We calculated the density of states near the Fermi level and Fermi velocity of 7 crystals that contain zirconium with LDA, running the calculations in ABINIT. The table gathers the results. Before these calculations, the crystal structures had been relaxed with a different method, PBEsol. Unlike the other values, the mean atomic mass is simply worked out from the formula of each crystal.

| crystal | mean atomic mass (u) | DOS within 0.2 eV of the Fermi level (states/eV per atom) | mean Fermi velocity (×10⁵ m/s) |
|---|---|---|---|
| ZrHfN2 (P4/mmm) | 74.4 | 0.30 | 10.4 |
| ZrTiN2 (P4/mmm) | 41.8 | 0.41 | 7.4 |
| ZrHfNO (R3m) | 74.9 | 0.37 | 7.1 |
| ZrRh (CsCl type) | 97.1 | 0.93 | 5.6 |
| ZrVN2 (P4/mmm) | 42.5 | 0.74 | 4.3 |
| ZrWC2 (P-6m2) | 74.8 | 0.64 | 3.1 |
| Zr2ZnPd (Heusler) | 88.6 | 1.37 | 2.8 |

Start by finding the ends of the range. ZrHfN2 has the highest Fermi velocity in the table, 10.4 ×10⁵ m/s, and Zr2ZnPd has the lowest Fermi velocity, 2.8 ×10⁵ m/s. As a rough rule, crystals with a higher Fermi velocity tend to have a lower density of states near the Fermi level.

The trend breaks for ZrRh and ZrWC2: ZrRh has a higher Fermi velocity (5.6 ×10⁵ m/s, against 3.1 ×10⁵ m/s for ZrWC2), but the density of states near the Fermi level of ZrRh is higher, at 0.93 states/eV per atom against 0.64 states/eV per atom. Averaged over the 4 crystals that contain nitrogen, the Fermi velocity is 7.3 ×10⁵ m/s, compared with 3.8 ×10⁵ m/s for the remaining crystals.